A table of films that contain oxygen: band gap, ionisation energy and electron affinity

Using AM05 in SIESTA 5.4.2, we calculated the band gap, ionisation energy and electron affinity of 6 films that contain oxygen, and the results are collected in the table below. The crystal structures had already been relaxed with PBEsol before these calculations were made.

```
crystal           crystal structure    film  band gap (eV)  ionisation energy (eV)  electron affinity (eV)
CaSnO3(0001)                    R-3  20.3 Å          3.122                     4.1                    0.94
LuYO3(11-20)               P6_3/mmc   5.5 Å          2.612                     3.9                    1.28
Lu2Si2O7(110)                  C2/m  15.9 Å          4.254                     6.5                    2.23
Li2TaNbO6(11-20)                R-3  10.3 Å          3.062                     6.9                    3.83
TiO2(101)                  P4_2/mnm   7.4 Å          1.893                     6.3                    4.37
NbCuO3(11-20)                  R-3c   7.7 Å          0.972                     5.4                    4.46
```

A larger electron affinity tends to go with a smaller band gap in this table. The comparison of Lu2Si2O7(110) with CaSnO3(0001) goes against the trend. With 2.23 eV to 0.94 eV, Lu2Si2O7(110) has the larger electron affinity, but with 4.254 eV to 3.122 eV, its band gap is the larger of the two. Lu2Si2O7(110) has the largest band gap in the table, 4.254 eV, and NbCuO3(11-20) the smallest band gap, 0.972 eV.